Crystals of three elements: volume per atom and density

This table gives the volume per atom and density of 11 crystals of three elements. The figures were calculated, using MACE-MPA-0+D3(BJ) within MACE. The column of mean atomic masses needs no calculation, since it comes straight from the formula.

```
crystal           volume per atom (Å³)  mean atomic mass (u)  density (g/cm³)
LiInTe2 (I-42d)                  31.61                 94.24             4.95
AlIn3As4 (P3m1)                  27.10                 83.89             5.14
Sr3SnO (Pm-3m)                   26.51                 79.51             4.98
WMoS4 (Pmma)                     17.96                 68.01             6.29
Ga4InN5 (R-3m)                   10.09                 46.37             7.63
Al2CdS4 (spinel)                 19.20                 42.09             3.64
Zr3TiO8 (Amm2)                   11.19                 37.46             5.56
Zn2SiO4 (I-42d)                  11.61                 31.83             4.55
Si2GeN4 (Pm)                     11.05                 26.40             3.97
Si3CO8 (P3m1)                    15.22                 18.69             2.04
SiC5N8 (R-3m)                     6.61                 14.30             3.59
```

For the volume per atom, the extremes are LiInTe2 (31.61 Å³) and SiC5N8 (6.61 Å³), the former being the largest and the latter the smallest. The mean atomic mass and the volume per atom tend to rise together: a higher mean atomic mass mostly goes with a larger volume per atom.

Compare Ga4InN5 with Si3CO8. The mean atomic mass is 46.37 u for Ga4InN5 and 18.69 u for Si3CO8, so Ga4InN5 has the higher mean atomic mass, but its volume per atom is smaller: 10.09 Å³ against 15.22 Å³. The mean volume per atom is 9.25 Å³ among the 3 crystals that contain nitrogen and 20.05 Å³ among those that do not.